## Calculated minimum direct gap and mean nearest-neighbour distance of crystals of space group C2/m that contain oxygen

Here the calculated minimum direct gap and mean nearest-neighbour distance are shown for 9 crystals of space group C2/m that contain oxygen. The values come from AM05 calculations carried out in SIESTA 5.4.2. The mean atomic mass follows from the formula of each crystal, so it is known before any calculation is run.

| crystal | mean atomic mass (u) | minimum direct gap (eV) | mean nearest-neighbour distance (Å) |
|---|---|---|---|
| LaNbPb2O6 | 74.22 | 1.9 | 2.14 |
| AgBiO2 | 87.21 | 1.8 | 2.10 |
| AgSbO2 | 65.41 | 1.7 | 2.09 |
| Li3Zn2SbO6 | 30.78 | 2.6 | 2.08 |
| LaTaO4 | 63.98 | 4.1 | 2.00 |
| YTaO4 | 55.64 | 4.4 | 1.97 |
| ScTaO4 | 48.32 | 4.1 | 1.93 |
| Si3GeO8 | 23.74 | 3.4 | 1.79 |
| MgH4Cl2O2 | 14.58 | 5.7 | 1.36 |

- Across most of the table, the crystals with a larger mean nearest-neighbour distance are the ones with a smaller minimum direct gap.
- This does not hold for LaNbPb2O6 and AgSbO2. Although LaNbPb2O6 has the larger mean nearest-neighbour distance of the two (2.14 Å against 2.09 Å), its minimum direct gap is larger, at 1.9 eV against 1.7 eV.
- Likewise, YTaO4 has a larger mean nearest-neighbour distance than Si3GeO8 (1.97 Å and 1.79 Å), while its minimum direct gap is larger than that of Si3GeO8 (4.4 eV and 3.4 eV).